The table lists the volume per atom and density of 10 crystals that contain indium, calculated with PBEsol in VASP 6.6.1. The formula alone sets the mean atomic mass, so this column is not a calculated result.

```json
[
  {"crystal": "Li2InAs", "structure": "P4/mmm", "volume per atom (Å³)": 17.349, "density (g/cm³)": 4.9, "mean atomic mass (u)": 50.9},
  {"crystal": "Li2InSb", "structure": "P4/mmm", "volume per atom (Å³)": 19.790, "density (g/cm³)": 5.3, "mean atomic mass (u)": 62.6},
  {"crystal": "YSc4AlInN7", "structure": "Cm", "volume per atom (Å³)": 11.467, "density (g/cm³)": 5.3, "mean atomic mass (u)": 36.3},
  {"crystal": "LiIn2BiS2", "structure": "I-4m2", "volume per atom (Å³)": 26.620, "density (g/cm³)": 5.3, "mean atomic mass (u)": 84.9},
  {"crystal": "In4Si2GeSnO14", "structure": "Cm", "volume per atom (Å³)": 12.860, "density (g/cm³)": 5.5, "mean atomic mass (u)": 42.3},
  {"crystal": "Ga3InSb2As2", "structure": "Pm", "volume per atom (Å³)": 26.917, "density (g/cm³)": 5.5, "mean atomic mass (u)": 89.7},
  {"crystal": "Ca2TaInO6", "structure": "I4/m", "volume per atom (Å³)": 12.659, "density (g/cm³)": 6.2, "mean atomic mass (u)": 47.2},
  {"crystal": "Al2InNi3", "structure": "P-3m1", "volume per atom (Å³)": 12.893, "density (g/cm³)": 7.4, "mean atomic mass (u)": 57.5},
  {"crystal": "V2Zn5In", "structure": "C222", "volume per atom (Å³)": 15.196, "density (g/cm³)": 7.4, "mean atomic mass (u)": 68.0},
  {"crystal": "InCu2Sb", "structure": "P-6m2", "volume per atom (Å³)": 18.326, "density (g/cm³)": 8.2, "mean atomic mass (u)": 90.9}
]
```

The volume per atom ranges from 11.467 Å³ for YSc4AlInN7 up to 26.917 Å³ for Ga3InSb2As2. A higher mean atomic mass usually goes with a larger volume per atom in this set. The trend fails for InCu2Sb against LiIn2BiS2: InCu2Sb leads in mean atomic mass (90.9 u against 84.9 u), but its volume per atom is smaller (18.326 Å³ against 26.620 Å³). The 3 crystals that contain antimony have a mean volume per atom of 21.678 Å³, the others 15.578 Å³. Ga3InSb2As2 and InCu2Sb share almost the same mean atomic mass (89.7 u, 90.9 u) and still differ clearly in volume per atom (26.917 Å³, 18.326 Å³).